**Bulk modulus and effective electron mass for a set of crystals of space group P2/m**

For 11 crystals of space group P2/m, the bulk modulus and effective electron mass were calculated with PBEsol, using the unnamed plane-wave code, and the results are collected in the following table.

| crystal | bulk modulus (GPa) | electron mass (mₑ) |
|---|---|---|
| Si3GeO8 | 275.6 | 0.5 |
| LiAl10CuO16 | 209.3 | 0.4 |
| YSc2InN4 | 190.2 | 0.3 |
| Pb4Te2SeS | 50.2 | 0.1 |
| Sc4Al3InN8 | 213.9 | 0.3 |
| Sc4Al2GaInN8 | 212.2 | 0.3 |
| TaSbO5 | 148.7 | 0.4 |
| Sc4Ga3InN8 | 176.1 | 0.1 |
| AlGaCu2O4 | 174.6 | 0.6 |
| LuYF6 | 87.9 | 0.5 |
| SrCaMg4Sb4 | 41.6 | 0.3 |

Comparing the bulk modulus with the effective electron mass across the table reveals no consistent pattern. With a bulk modulus of 176.1 GPa, Sc4Ga3InN8 closely matches AlGaCu2O4 (174.6 GPa), but the effective electron mass of Sc4Ga3InN8, 0.1 mₑ, is clearly distinct from the 0.6 mₑ of AlGaCu2O4. The bulk modulus is highest for Si3GeO8, at 275.6 GPa, and lowest for SrCaMg4Sb4, at 41.6 GPa. The 4 crystals that contain aluminium have a mean bulk modulus of 202.5 GPa, compared with 138.6 GPa for the remainder.